## Computed change in volume per atom, substitution energy and distance to the site's neighbours of point defects in crystals that contain germanium

Each row of the table is one of 8 point defects in crystals that contain germanium. The columns hold change in volume per atom, substitution energy and distance to the site's neighbours, and these were computed in UPET 0.3.1 with PET-OMAD-S.

| crystal | crystal structure | defect | change in volume (%) | substitution energy (eV) | mean distance to neighbours (Å) |
|---|---|---|---|---|---|
| GeO2 | P4_2/mnm | Se-doped, cell of 48 atoms | 1.5 | 4.510 | 1.9970 |
| Si4GeC3 | Cmm2 | Sb-doped, −3% biaxial strain in the (110) plane, cell of 32 atoms | 1.1 | 2.108 | 2.3301 |
| AlGeP | P3m1 | Pb-doped, cell of 24 atoms | 2.7 | 1.119 | 2.6138 |
| Ge3C5 | P-43m | As-doped, cell of 64 atoms | 0.0 | 0.800 | 1.9512 |
| Si3Ge2 | Cm | As-doped, cell of 30 atoms | 0.6 | 0.406 | 2.4547 |
| Si3Ge | Pmm2 | P-doped, +1% biaxial strain in the (100) plane, cell of 32 atoms | −0.3 | 0.152 | 2.3510 |
| Cd3GeS4 | R3m | In-doped, cell of 32 atoms | 0.3 | −0.483 | 2.6867 |
| CsGeBr3 | R3m | Al-doped, cell of 35 atoms | −2.8 | −1.050 | 2.5305 |

The largest change in volume per atom in this set belongs to Pb-doped AlGeP, and the smallest change in volume per atom belongs to Al-doped CsGeBr3. Their values are 2.7 % and −2.8 %. Sorting the rows by substitution energy reveals a pattern. Crystals whose substitution energy is higher tend to have a change in volume per atom that is larger, though not in every case. The tendency does not hold everywhere. Take Se-doped GeO2 and Pb-doped AlGeP. The substitution energy of Se-doped GeO2 is 4.510 eV and that of Pb-doped AlGeP is 1.119 eV, so Se-doped GeO2 has the higher substitution energy. Even so, the change in volume per atom of Se-doped GeO2 is smaller than that of Pb-doped AlGeP, 1.5 % compared with 2.7 %. The defects have no charge. When atoms are added or removed, they are exchanged with the pure elements, and the energies are given on that basis.